Lattice parameter a, density of states near the Fermi level and maximum zone-centre phonon frequency without LO shift of crystals with the rock-salt structure

The table lists the lattice parameter a, density of states near the Fermi level and maximum zone-centre phonon frequency without LO shift of 7 crystals with the rock-salt structure. All values were calculated with PBE in GPAW 26.7.0.

\begin{tabular}{lrrr}
\hline
crystal & a (Å) & DOS within 0.2 eV of the Fermi level (states/eV per atom) & max. phonon at Γ, no LO shift (cm⁻¹) \\
\hline
LuS & 5.388 & 0.43 & 270 \\
LuTe & 6.043 & 0.59 & 141 \\
MnS & 5.087 & 0.53 & 233 \\
GeSn & 5.797 & 0.55 & 126 \\
HfC & 4.657 & 0.14 & 434 \\
SiSn & 5.647 & 0.54 & 185 \\
InN & 4.697 & 0.01 & 250 \\
\hline
\end{tabular}

LuTe has the highest density of states near the Fermi level, at 0.59 states/eV per atom, and InN the lowest, at 0.01 states/eV per atom. The lattice parameter a and the density of states near the Fermi level tend to rise together. LuS and MnS go against this tendency. The lattice parameter a of LuS is larger (5.388 Å against 5.087 Å), yet its density of states near the Fermi level is lower (0.43 states/eV per atom against 0.53 states/eV per atom).